Calculations with PBEsol, run in the unnamed plane-wave code, supplied the density, band gap and volume per atom of the 7 crystals of space group P3m1 that contain hydrogen collected in the table below.

```json
[
  {"crystal": "Ca4AlGa3Si4H4", "density (g/cm³)": 3.2, "band gap (eV)": 0.00, "volume per atom (Å³)": 16.55},
  {"crystal": "Sr4AlGa3Si4H4", "density (g/cm³)": 4.0, "band gap (eV)": 0.24, "volume per atom (Å³)": 18.13},
  {"crystal": "SrCdSnH2", "density (g/cm³)": 5.8, "band gap (eV)": 0.00, "volume per atom (Å³)": 18.40},
  {"crystal": "BaCdSnH2", "density (g/cm³)": 6.2, "band gap (eV)": 0.00, "volume per atom (Å³)": 19.77},
  {"crystal": "Ba4AlGa3Si4H4", "density (g/cm³)": 4.7, "band gap (eV)": 0.45, "volume per atom (Å³)": 19.99},
  {"crystal": "BaAlSiH", "density (g/cm³)": 4.0, "band gap (eV)": 0.62, "volume per atom (Å³)": 20.30},
  {"crystal": "RbGaSbH", "density (g/cm³)": 4.5, "band gap (eV)": 0.70, "volume per atom (Å³)": 25.62}
]
```

As a rule, crystals with a larger volume per atom here also have a larger band gap, though the pattern is not without exceptions. BaCdSnH2 and Sr4AlGa3Si4H4 go against the tendency: BaCdSnH2 has the larger volume per atom of the two (19.77 Å³ against 18.13 Å³), while its band gap is smaller (0.00 eV against 0.24 eV).